# Young's modulus and bulk modulus of crystals that contain silicon

The table lists the Young's modulus and bulk modulus of 8 crystals that contain silicon, all calculated with MACE-MPA-0 in MACE.

| crystal | Young's modulus (GPa) | bulk modulus (GPa) |
|---|---|---|
| NiRuSi4 (C2/m) | 114.9 | 169 |
| CoPd3SiGe3 (Pm) | 132.7 | 130 |
| NiPtSiGe (P2_1/m) | 151.0 | 146 |
| Fe3Si (Cu3Au type) | 156.4 | 173 |
| Hf4PtSi3 (Pm) | 199.3 | 154 |
| NbSiCN (P4/mmm) | 212.2 | 242 |
| Nb3MoSi4 (Pm) | 212.2 | 193 |
| Ta4SiC3 (Pm-3m) | 470.9 | 310 |

The bulk modulus and the Young's modulus broadly go together: crystals whose bulk modulus is higher mostly have a higher Young's modulus. An exception is NiRuSi4: its bulk modulus is higher than that of NiPtSiGe (169 GPa against 146 GPa), yet its Young's modulus is lower (114.9 GPa against 151.0 GPa). The highest Young's modulus belongs to Ta4SiC3 (470.9 GPa) and the lowest to NiRuSi4 (114.9 GPa).